This section reports longitudinal speed of sound and Young's modulus of 11 crystals of space group P4mm, computed with MACE-MPA-0 in MACE.

```
crystal     longitudinal speed of sound (km/s)  Young's modulus (GPa)
Al3NiPtRu                                5.682                    202
Ga2CoNi                                  5.186                    145
BaZrAl4Au4                               3.502                     63
MnFeCo3Ni3                               5.719                    216
TiTaNbCo9                                5.999                    266
BaCaTi2O6                                5.544                    121
Mg2ZnCuO4                                6.933                    169
Mn2AlGaSn2                               4.142                     98
SrHfRu2Si2                               4.459                    106
TiAlNiRu                                 6.392                    217
Ti2SnPbO6                                4.478                     96
```

A higher Young's modulus mostly goes with a higher longitudinal speed of sound in this set. A counterexample is MnFeCo3Ni3 against Mg2ZnCuO4: its Young's modulus is higher (216 GPa against 169 GPa), but its longitudinal speed of sound of 5.719 km/s is lower than the 6.933 km/s of Mg2ZnCuO4.